This page collects calculated change in volume per atom, distance to the site's neighbours and gap between filled and empty levels for 7 selenium-doped crystals. The calculations were carried out in the unnamed plane-wave code at the PBEsol level.

| crystal | crystal structure | defect | change in volume (%) | mean distance to neighbours (Å) | gap between filled and empty levels (eV) |
|---|---|---|---|---|---|
| AlGaInSb3 | Cm | Se-doped, cell of 36 atoms | 0.162 | 2.686 | 0.0 |
| LaBr3 | P6_3/m | Se-doped, cell of 24 atoms | 0.215 | 3.407 | 0.4 |
| AlP | zinc blende | Se-doped, cell of 54 atoms | 0.509 | 2.527 | 0.0 |
| Ga7InP8 | I-4m2 | Se-doped, cell of 32 atoms | 1.470 | 2.549 | 0.0 |
| Al2O3 | R-3c | Se-doped, cell of 40 atoms | 2.739 | 2.199 | 0.6 |
| AlN | wurtzite | Se-doped, cell of 48 atoms | 3.918 | 2.328 | 0.0 |
| SiO2 | P3_221 | Se-doped, cell of 27 atoms | 4.378 | 1.838 | 4.1 |

For Se-doped SiO2, a change in volume per atom of 4.378 % is calculated, which is the largest in the table. The smallest change in volume per atom is that of Se-doped AlGaInSb3, 0.162 %. When the crystals are compared by change in volume per atom, those with the larger values are mostly found to have a smaller distance to the site's neighbours. This does not hold for every pair. Se-doped LaBr3 has a larger change in volume per atom than Se-doped AlGaInSb3 (0.215 % against 0.162 %), but a larger distance to the site's neighbours (3.407 Å against 2.686 Å).